Each of the 13 crystals of two elements below was calculated with MEAM in LAMMPS, and the table gives the resulting elastic constant C33, shear modulus, bulk modulus and minimum optical phonon frequency.

| crystal | structure | C33 (GPa) | shear modulus (GPa) | bulk modulus (GPa) | min. optical phonon at Γ (cm⁻¹) |
|---|---|---|---|---|---|
| FePd | WC type | 201.4 | 44.5 | 172 | 102.7 |
| CoCu2 | I4/mmm | 216.1 | 61.9 | 159 | 146.8 |
| Cu4Pt | R-3m | 219.2 | 51.8 | 167 | 51.8 |
| CuAg | R-3m | 237.3 | 44.8 | 133 | 129.3 |
| MnNi4 | I4/mmm | 238.9 | 77.8 | 175 | 124.6 |
| CoNi | P4/mmm | 288.8 | 96.8 | 207 | 230.7 |
| NiPd | WC type | 306.3 | 66.5 | 185 | 118.0 |
| Ni2Pd | P-3m1 | 311.1 | 72.1 | 187 | 105.8 |
| Co5Pd | P4/mmm | 313.5 | 101.5 | 216 | 97.4 |
| CrNi3 | P-6m2 | 336.4 | 73.2 | 182 | 98.5 |
| CoNi3 | R-3m | 364.5 | 92.9 | 204 | 111.1 |
| Co3Pd2 | I4/mmm | 504.5 | 138.5 | 258 | 114.3 |
| SiC | wurtzite | 672.7 | 145.4 | 229 | 256.8 |

Crystals with a higher elastic constant C33 mostly have a higher shear modulus as well, though not in every case. This does not hold for CrNi3 against CoNi. With 336.4 GPa its elastic constant C33 is higher than the 288.8 GPa of CoNi, but its shear modulus is lower: 73.2 GPa compared with 96.8 GPa. Split by whether they contain copper, the crystals give mean elastic constants C33 of 224.2 GPa (the 3 that do) and 353.8 GPa (the rest).